Table of Fermi velocity and maximum atomic spin moment: crystals with the half-Heusler structure

Below are the Fermi velocity and maximum atomic spin moment of 12 crystals with the half-Heusler structure, all calculated in FLEUR at the PBEsol level. The geometries come from an earlier relaxation with PBE.

| crystal | mean Fermi velocity (×10⁵ m/s) | max. spin moment of an atom (μB) |
|---|---|---|
| MnAuSi | 9.415 | 3.80 |
| MnAgSi | 8.655 | 3.84 |
| MnPtSb | 6.863 | 3.84 |
| MnHgSi | 5.238 | 3.99 |
| AlCoCu | 2.580 | 0.62 |
| NiMoSi | 2.006 | 0.76 |
| CoMoSi | 1.774 | 0.00 |
| CeCuBi | 1.006 | 0.80 |
| LiCeBi | 0.944 | 1.11 |
| CuClF | 0.653 | 0.00 |
| CePtBi | 0.551 | 0.82 |
| DyPtBi | 0.525 | 4.76 |

The 4 crystals that contain manganese average 3.87 μB in maximum atomic spin moment, the others 1.11 μB. The Fermi velocity does not follow the maximum atomic spin moment in any clear way here.